Calculated band gap and mean nearest-neighbour distance of crystals that contain lithium

Each row of the table belongs to one of 15 crystals that contain lithium and gives band gap and mean nearest-neighbour distance, calculated with PBEsol in VASP. With PBEsol, calculated band gaps usually come out smaller than measured values.

| crystal | band gap (eV) | mean nearest-neighbour distance (Å) |
|---|---|---|
| Li16TaNbP8O (R3) | 1.8 | 2.33 |
| Li2AlGaC2 (P-4m2) | 0.8 | 2.12 |
| LiCuO4 (Amm2) | 0.0 | 1.85 |
| Ba2LiGaO4 (P4/mmm) | 1.6 | 2.08 |
| Cs3LiIBrCl2 (P4/mmm) | 3.4 | 3.36 |
| Li2Fe2CS (P4mm) | 0.0 | 2.13 |
| Rb4LiF5 (R-3m) | 5.6 | 2.64 |
| LiIn3Co6Sb3 (P-6m2) | 0.0 | 2.54 |
| LiAuH2S2 (Pm) | 0.7 | 1.71 |
| Li2TiWO6 (R3) | 3.6 | 1.90 |
| Li8SnPbO8 (Amm2) | 1.9 | 1.95 |
| SrLiAlIn2P4 (P-42m) | 0.7 | 2.51 |
| Li6ZnCd (R-3m) | 0.0 | 2.75 |
| Li4InAgSi2 (R-3m) | 0.0 | 2.63 |
| RbLiTe2 (P6_3/mmc) | 0.0 | 3.05 |

The mean nearest-neighbour distance does not follow the band gap in any clear way across these crystals.